For 12 crystals of four elements, the formation energy, density and volume per atom were calculated with SevenNet at the SevenNet-l3i5 level. The results are given in the table. The column for the mean atomic mass is given by the formula and does not depend on the calculations.

| crystal | structure | formation energy (eV/atom) | density (g/cm³) | mean atomic mass (u) | volume per atom (Å³) |
|---|---|---|---|---|---|
| InAuAsCl | Pmn2_1 | -0.2283 | 7.38 | 105.54 | 23.735 |
| NaLaHf2O6 | Fm-3m | -3.1842 | 7.36 | 61.49 | 13.872 |
| HfSiGe2O8 | P2/m | -2.2689 | 6.67 | 39.99 | 9.961 |
| Hf2SnPbO6 | Amm2 | -2.5455 | 8.88 | 77.89 | 14.563 |
| RbAgGeF6 | P3m1 | -2.3266 | 4.11 | 42.22 | 17.077 |
| LiDy4Cd2Fe | R-3m | -0.1169 | 7.87 | 117.20 | 24.729 |
| MgZnAgSn | F-43m | -0.0332 | 6.46 | 79.07 | 20.312 |
| GaNiCuPt | F-43m | -0.3668 | 12.12 | 96.76 | 13.256 |
| Zr2HfTaMo2 | Imm2 | 0.1029 | 10.38 | 122.30 | 19.568 |
| KScNb2O6 | P4/mmm | -2.3800 | 4.59 | 36.59 | 13.223 |
| Fe4Co6NiPt | Fmm2 | -0.0892 | 10.05 | 69.23 | 11.443 |
| ScAl2InN4 | Cmmm | -0.8180 | 5.29 | 33.72 | 10.590 |

A tendency is observed for the mean atomic mass to be higher where the volume per atom is larger. A departure from this tendency is seen for RbAgGeF6 and GaNiCuPt. Although the volume per atom of RbAgGeF6 (17.077 Å³) is larger than that of GaNiCuPt (13.256 Å³), its mean atomic mass is lower, at 42.22 u against 96.76 u.